### Table of crystals that contain silver: mean nearest-neighbour distance and density

Below, the mean nearest-neighbour distance and density of 10 crystals that contain silver are shown. These values were obtained from optB88-vdW calculations in CP2K 2026.2. The mean atomic mass is not a result of the calculations. It follows from the formula.

\begin{tabular}{lrrrr}
\hline
crystal & structure & mean nearest-neighbour distance (Å) & density (g/cm³) & mean atomic mass (u) \\
\hline
KAgF4 & I4/mcm & 2.0766 & 3.7 & 37 \\
LaAgO2 & R-3m & 2.1675 & 5.8 & 70 \\
LiAgF2 & P4/mmm & 2.3782 & 4.7 & 38 \\
AgGaS2 & I-42d & 2.3853 & 4.5 & 60 \\
AgAuTcCl6 & R3 & 2.4053 & 5.0 & 68 \\
LiAgCl2 & R3m & 2.4193 & 3.2 & 46 \\
InAgTcCl6 & R3 & 2.4765 & 4.1 & 59 \\
MgAg2 & P6\_3/mmc & 2.8671 & 6.6 & 80 \\
MgAg2 & C2/c & 2.8868 & 7.2 & 80 \\
MgAg2 & C2/m & 2.8945 & 7.1 & 80 \\
\hline
\end{tabular}

On the whole, the mean atomic mass is higher in crystals whose mean nearest-neighbour distance is larger. The trend is not without exceptions. LiAgCl2 is an exception. Its mean nearest-neighbour distance is larger than that of LaAgO2 (2.4193 Å against 2.1675 Å). Yet its mean atomic mass, 46 u, is lower than that of LaAgO2, 70 u.